Here is a table of 10 crystals that contain lithium with their band gap and formation energy, all calculated with PBEsol in VASP.

| crystal | structure | band gap (eV) | formation energy (eV/atom) |
|---|---|---|---|
| KLiVF6 | F-43m | 0.0 | −2.93 |
| Li8Ga2Au4AsP | Pm | 0.0 | −0.54 |
| KLiCu2Te2 | P-3m1 | 0.8 | −0.55 |
| Li12Bi4SO11 | Amm2 | 0.0 | −1.50 |
| Li2CuPS4 | I-4 | 2.1 | −0.75 |
| LiAgF2 | C2/m | 1.8 | −1.95 |
| Li5Al4 | P-3m1 | 0.0 | −0.18 |
| LiTaGaS4 | Imma | 0.0 | −0.93 |
| Li3In | Fm-3m | 0.0 | −0.26 |
| LiAgO | P4/mmm | 0.0 | −0.95 |

The highest formation energy in the table belongs to Li5Al4 (−0.18 eV/atom), and the lowest to KLiVF6 (−2.93 eV/atom). In this table there is no clear relation between the formation energy and the band gap.

Band gaps calculated with PBEsol are usually smaller than measured ones. Some of these crystals exist only on paper, and calculations like these do not show whether all of them can be made.